Calculated gap between filled and empty levels and maximum atomic spin moment of point defects in crystals that contain silicon

The gap between filled and empty levels and maximum atomic spin moment of 10 point defects in crystals that contain silicon were computed at the PBEsol level with CP2K. The table below gives the results. Before these calculations, the structures were relaxed with r2SCAN.

```json
[
  {"crystal": "Hf3SiO8", "crystal structure": "Immm", "defect": "Sb-doped, cell of 48 atoms", "gap between filled and empty levels (eV)": 0.032, "max. spin moment of an atom (μB)": 0.5},
  {"crystal": "SiSn6O8", "crystal structure": "F-43m", "defect": "Ga-doped, cell of 30 atoms", "gap between filled and empty levels (eV)": 0.048, "max. spin moment of an atom (μB)": 0.6},
  {"crystal": "Al2SiO5", "crystal structure": "P-1", "defect": "Cd-doped, cell of 32 atoms", "gap between filled and empty levels (eV)": 0.052, "max. spin moment of an atom (μB)": 0.4},
  {"crystal": "ZrSi4GeN8", "crystal structure": "I-4", "defect": "N vacancy (next to 2 Si), cell of 27 atoms", "gap between filled and empty levels (eV)": 0.092, "max. spin moment of an atom (μB)": 0.3},
  {"crystal": "ZnSiO3", "crystal structure": "Imm2", "defect": "16.7% N", "gap between filled and empty levels (eV)": 0.227, "max. spin moment of an atom (μB)": 0.8},
  {"crystal": "MgSiP2", "crystal structure": "I-42d", "defect": "Ge-doped, cell of 40 atoms", "gap between filled and empty levels (eV)": 0.234, "max. spin moment of an atom (μB)": 0.6},
  {"crystal": "Na2SiO3", "crystal structure": "Cmc2_1", "defect": "Si vacancy, cell of 35 atoms", "gap between filled and empty levels (eV)": 0.757, "max. spin moment of an atom (μB)": 0.9},
  {"crystal": "Mg2SiO4", "crystal structure": "Cmc2_1", "defect": "B-doped, cell of 42 atoms", "gap between filled and empty levels (eV)": 0.783, "max. spin moment of an atom (μB)": 0.6},
  {"crystal": "Si3SnO8", "crystal structure": "C2", "defect": "Si vacancy (site 1 of 2), cell of 23 atoms", "gap between filled and empty levels (eV)": 0.932, "max. spin moment of an atom (μB)": 0.9},
  {"crystal": "SiGeO4", "crystal structure": "C222_1", "defect": "P-doped, cell of 24 atoms", "gap between filled and empty levels (eV)": 1.178, "max. spin moment of an atom (μB)": 0.9}
]
```

A larger maximum atomic spin moment tended to go with a larger gap between filled and empty levels. An exception appeared between Sb-doped Hf3SiO8 and the N vacancy in ZrSi4GeN8. The maximum atomic spin moment was 0.5 μB for Sb-doped Hf3SiO8 and 0.3 μB for the N vacancy in ZrSi4GeN8, but the gap between filled and empty levels was 0.032 eV and 0.092 eV, so the gap between filled and empty levels of Sb-doped Hf3SiO8 was smaller.